Table of formation energy and Debye temperature for crystals of four elements

The following 12 crystals of four elements were calculated with SevenNet-0. The program was SevenNet 0.13.0. The table shows their formation energy and Debye temperature.

```
crystal	structure	formation energy (eV/atom)	elastic Debye temperature (K)
Sn2PbTe2Se	P3m1	-0.4008	143.98
Si2GeSn3Se12	P1	-0.3029	145.29
TaNbAg2O6	R3	-1.9083	229.32
Ba3ZrSn2O9	Cmmm	-2.5913	479.39
HfTaCrN3	Imm2	-1.0596	253.08
BaCaHf2O6	Pmm2	-3.3610	438.73
NaBiTeSe	R3m	-0.6578	155.46
NaLaSn2O6	Imm2	-2.1383	414.33
CuAgSi4Sb6	Cm	0.1591	156.46
Hf2Ti2MoN5	R3m	-1.4530	433.01
Al4SbPN2	P3m1	-0.5743	322.50
Zn2AlIn3O8	R-3m	-1.7750	437.96
```

The formation energy spans a range from -3.3610 eV/atom for BaCaHf2O6 to 0.1591 eV/atom for CuAgSi4Sb6. On the whole, the Debye temperature is lower where the formation energy is higher. This is a tendency, not a law. CuAgSi4Sb6 is an exception. Its formation energy is higher than that of Sn2PbTe2Se (0.1591 eV/atom against -0.4008 eV/atom). Yet its Debye temperature, 156.46 K, is higher than that of Sn2PbTe2Se, 143.98 K. On average, the formation energy is -2.3548 eV/atom for the 5 crystals that contain oxygen, and -0.6128 eV/atom for the rest.

These calculations cannot tell us whether every crystal listed can be made. Some are known only on paper.